## Point defects in crystals that contain vanadium compared by defect formation energy and maximum atomic spin moment

Each row gives one of 14 point defects in crystals that contain vanadium. The columns hold the defect formation energy and maximum atomic spin moment, as calculated with PBE in VASP.

| crystal | crystal structure | defect | defect formation energy (eV) | max. spin moment of an atom (μB) |
|---|---|---|---|---|
| Hf2TiVO8 | Pm | Hf vacancy (site 2 of 2), cell of 23 atoms | 12.6 | 0.407 |
| MgV2O6 | C2/m | Mg-on-V antisite, cell of 27 atoms | 6.9 | 0.967 |
| LuVFeO4 | R3m | O vacancy (next to 3 Lu and 1 V), cell of 27 atoms | 6.2 | 3.579 |
| Ta3VO8 | Cmmm | O vacancy (site 1 of 3), cell of 23 atoms | 5.7 | 2.201 |
| TiV3O8 | Cm | V vacancy (11-fold site), cell of 35 atoms | 4.9 | 1.208 |
| ScV4N5 | P4/mmm | V vacancy, cell of 29 atoms | 3.3 | 0.438 |
| V3Co2NiSi3 | P3m1 | Si vacancy (next to 4 Co), cell of 35 atoms | 3.0 | 0.680 |
| Li2VAlO4 | P2/m | V vacancy, cell of 31 atoms | 2.2 | 1.197 |
| V4GeS8 | F-43m | S vacancy (4-fold site), cell of 25 atoms | 1.6 | 1.122 |
| VF2 | P4_2/mnm | H interstitial, cell of 25 atoms | 1.1 | 2.687 |
| VGe3 | Pm-3n | V vacancy, cell of 31 atoms | 0.7 | 1.635 |
| Ba2VSbO6 | P4/mmm | H interstitial, cell of 31 atoms | 0.6 | 1.675 |
| VInSi2O8 | I-4m2 | V-on-Si antisite (site 1 of 2), cell of 36 atoms | 0.1 | 0.440 |
| TiVO4 | Cmmm | Ti-on-V antisite, +1% biaxial strain in the (001) plane, cell of 24 atoms | −2.1 | 1.131 |

The defect formation energy ranges from −2.1 eV for the Ti-on-V antisite in TiVO4 to 12.6 eV for the Hf vacancy in Hf2TiVO8. Knowing the defect formation energy of a crystal in this table says little about its maximum atomic spin moment.

The energies given are for neutral defects. Atoms are taken from or returned to the pure elements.